# Crystals of space group P-42m: Poisson's ratio, elastic constant C11, estimated Vickers hardness and elastic constant C44

This page collects calculated values of Poisson's ratio, elastic constant C11, estimated Vickers hardness and elastic constant C44 for 10 crystals of space group P-42m. All calculations were carried out in UPET with PET-OMat-S.

\begin{tabular}{lrrrr}
\hline
crystal & Poisson's ratio & C11 (GPa) & estimated Vickers hardness (GPa) & C44 (GPa) \\
\hline
Ga4SbAs2P & 0.232 & 92.34 & 6 & 48 \\
B4SbAs2P & 0.158 & 239.19 & 16 & 124 \\
Al2GaInN4 & 0.254 & 250.40 & 15 & 131 \\
Al4SbAs2P & 0.261 & 96.97 & 6 & 47 \\
Si14GeSn & 0.219 & 136.01 & 8 & 67 \\
GeSnC6 & 0.237 & 321.69 & 21 & 152 \\
AlIn7P8 & 0.272 & 90.05 & 5 & 44 \\
AlGa2BN4 & 0.227 & 348.55 & 21 & 180 \\
In4SbAs2P & 0.276 & 67.57 & 4 & 33 \\
Si14SnC & 0.238 & 148.91 & 9 & 70 \\
\hline
\end{tabular}

- The estimated Vickers hardnesses and Poisson's ratios broadly run against each other: where the estimated Vickers hardness is higher, the Poisson's ratio is mostly lower.
- Al2GaInN4 and Ga4SbAs2P run counter to this tendency. Al2GaInN4 has the higher estimated Vickers hardness of the two, 15 GPa against 6 GPa, but a higher Poisson's ratio, 0.254 against 0.232.
- For the 3 entries that contain indium, the Poisson's ratio averages 0.267. The corresponding mean for the other entries is 0.225.
- The Poisson's ratio is highest for In4SbAs2P and lowest for B4SbAs2P, with values of 0.276 and 0.158 respectively.